MACE calculations at the MACE-MPA-0 level gave the density and volume per atom of the 7 crystals that contain lanthanum listed here. Unlike the other columns, the mean atomic mass follows directly from the formula.

| crystal | density (g/cm³) | volume per atom (Å³) | mean atomic mass (u) |
|---|---|---|---|
| KLaZrTiO6 (I-4) | 5.2 | 13.166 | 41.3 |
| La2Y2Al2O9 (P3m1) | 5.5 | 13.215 | 43.6 |
| LaCuO3 (R-3c) | 7.0 | 11.838 | 50.1 |
| LaInO3 (R-3c) | 7.0 | 14.410 | 60.3 |
| La4Zn8AsP3C4 (I4mm) | 5.8 | 18.469 | 64.7 |
| La2HfPbO6 (R-3) | 7.6 | 16.686 | 76.0 |
| La10Sn6ICl (P-31m) | 6.5 | 32.080 | 125.8 |

Volume per atom and mean atomic mass mostly rise together here. One exception: KLaZrTiO6 has a larger volume per atom than LaCuO3 (13.166 Å³ against 11.838 Å³), while its mean atomic mass is lower (41.3 u against 50.1 u). The largest volume per atom belongs to La10Sn6ICl, the smallest to LaCuO3.